Below are 16 point defects in crystals that contain magnesium. Their density of states near the Fermi level and defect formation energy come from PBE calculations run in Quantum ESPRESSO 7.5.

| crystal | crystal structure | defect | DOS within 0.4 eV of the Fermi level (states/eV per atom) | defect formation energy (eV) |
|---|---|---|---|---|
| Mg14HfSn | Amm2 | O interstitial, cell of 33 atoms | 0.46 | −4.3 |
| Mg4P2Se | P4/mmm | P vacancy, cell of 27 atoms | 0.24 | 0.1 |
| LiMgSb | half-Heusler | Li vacancy, cell of 47 atoms | 0.23 | 0.2 |
| MgAg2 | C2/m | Ag vacancy (site 3 of 3), cell of 35 atoms | 0.32 | 0.8 |
| Mg | R-3m | Mg vacancy (site 1 of 2), cell of 26 atoms | 0.46 | 0.9 |
| Mg2Ni3P | R-3m | P-on-Mg antisite, cell of 24 atoms | 0.51 | 0.9 |
| BaMg4Si3 | P4/mmm | Mg interstitial, cell of 33 atoms | 0.22 | 1.1 |
| MgBe4Au3 | R3 | Mg vacancy, cell of 31 atoms | 0.24 | 1.2 |
| Sr3Mg2Zr3 | P-4m2 | Mg vacancy (8-fold site), cell of 31 atoms | 1.45 | 1.2 |
| La2Mg17 | P6_3/mmc | Mg-on-La antisite (18-fold site), cell of 38 atoms | 0.45 | 1.7 |
| MgAu | CsCl type | Au-on-Mg antisite, cell of 32 atoms | 0.28 | 2.1 |
| Mg2CuAgSb2 | R3m | Sb-on-Ag antisite, cell of 24 atoms | 0.26 | 2.1 |
| MgPtSb | half-Heusler | Mg vacancy, cell of 23 atoms | 0.46 | 2.2 |
| LiMg2Pt | R-3m | Mg-on-Pt antisite, +2% biaxial strain in the (111) plane, cell of 32 atoms | 0.36 | 2.7 |
| MgCd4O5 | Immm | O vacancy (site 1 of 3), cell of 29 atoms | 0.03 | 2.7 |
| MgRh | CsCl type | Mg vacancy, cell of 31 atoms | 0.81 | 3.4 |

Of the crystals in the table, the Mg vacancy in Sr3Mg2Zr3 has the highest density of states near the Fermi level, 1.45 states/eV per atom, and the O vacancy in MgCd4O5 the lowest, 0.03 states/eV per atom. Sorted by density of states near the Fermi level, the crystals show no clear pattern in their defect formation energies.